## Calculated Fermi velocity and density of states near the Fermi level, crystals of space group P-6m2

For 11 crystals of space group P-6m2 I ran PBE calculations in FLEUR. The table gives the resulting Fermi velocity and density of states near the Fermi level. The geometries come from an earlier PBEsol relaxation. The mean atomic mass column comes straight from the formula.

```
crystal  mean atomic mass (u)  mean Fermi velocity (×10⁵ m/s)  DOS within 0.2 eV of the Fermi level (states/eV per atom)
Al3Ag                    47.2                          10.352                                                       0.33
SrGeSn                   93.0                           7.173                                                       0.44
Re3N                    143.2                           6.033                                                       0.44
Ni2SbBr                  79.8                           4.414                                                       0.48
AgAu2Sn                 155.1                           7.976                                                       0.50
Ag3Ir                   129.0                           4.896                                                       0.67
YZrHf2                  134.3                           2.684                                                       0.91
IrMo3                   120.0                           4.154                                                       0.95
BaLu2Hf                 166.4                           2.962                                                       1.03
BaLu2Ti                 133.8                           2.705                                                       1.17
BaLu2Zr                 144.6                           2.580                                                       1.18
```

A higher Fermi velocity tends to go with a lower density of states near the Fermi level, though not in every case. Compare AgAu2Sn and Re3N. The Fermi velocity of AgAu2Sn is higher (7.976 ×10⁵ m/s against 6.033 ×10⁵ m/s), but its density of states near the Fermi level, 0.50 states/eV per atom, is higher than that of Re3N, 0.44 states/eV per atom. The tendency fails likewise for BaLu2Hf and YZrHf2. Of the two, BaLu2Hf has the higher Fermi velocity (2.962 ×10⁵ m/s versus 2.684 ×10⁵ m/s), but its density of states near the Fermi level is higher, at 1.03 states/eV per atom versus 0.91 states/eV per atom.